Here we look at 11 point defects in crystals that contain tin. For each one, the change in volume per atom and distance to the site's neighbours were computed with AM05, using VASP, and the results are collected in the table.

| crystal | crystal structure | defect | change in volume (%) | mean distance to neighbours (Å) |
|---|---|---|---|---|
| SnC | zinc blende | 6.25% B | -4.5 | 1.77 |
| Si4Ge7Sn | P3m1 | P-doped, cell of 36 atoms | 0.3 | 2.44 |
| Si4GeSn | P3m1 | As-doped, cell of 24 atoms | 0.7 | 2.49 |
| Ge3Sn | P3m1 | 16.7% P | -2.0 | 2.53 |
| Si2GeSn | P-4m2 | 25% Mg, +2% biaxial strain in the (001) plane | 0.8 | 2.60 |
| Ge4Sn | I-4m2 | 12.5% Sb | 6.8 | 2.77 |
| Au5Sn | R32 | Re-doped, cell of 24 atoms | -2.0 | 2.84 |
| ThPdSn | half-Heusler | 25% As | -2.2 | 2.88 |
| BaSn5 | P6/mmm | 20% Ge | -4.4 | 2.96 |
| Sn4PbSe5 | I4/mmm | 20% Cl | 1.6 | 3.07 |
| SnTe | rock salt | Ga-doped, cell of 32 atoms | -0.7 | 3.11 |

Plotting change in volume per atom against distance to the site's neighbours for these crystals would give no clear trend. Start by finding the ends of the range. Ge4Sn with 12.5% Sb has the largest change in volume per atom in the table, 6.8 %, and SnC with 6.25% B has the smallest change in volume per atom, -4.5 %.